Calculated values of the band gap and effective hole mass are reported here for 6 crystals that contain selenium. All calculations were carried out in VASP at the LDA level. The crystal structures had been relaxed with rev-vdW-DF2 before these calculations were made.

| crystal | band gap (eV) | hole mass (mₑ) |
|---|---|---|
| MoTeSe (Cm) | 0.6 | 1.64 |
| Ge4Te2SeS (P2_1/m) | 0.3 | 0.14 |
| CdPSe3 (R-3) | 1.0 | 0.91 |
| Ge2SbSe2I3 (Cmcm) | 0.4 | 1.48 |
| W3MoTeSe7 (P3m1) | 0.7 | 1.45 |
| Ge2SeS (Pmn2_1) | 0.7 | 0.30 |

No consistent trend of the effective hole mass with the band gap could be identified in the table. The largest band gap in the table is found for CdPSe3 (1.0 eV), the smallest for Ge4Te2SeS (0.3 eV). Averaged over the 3 crystals that contain germanium, the band gap is 0.5 eV, while the remaining crystals average 0.8 eV.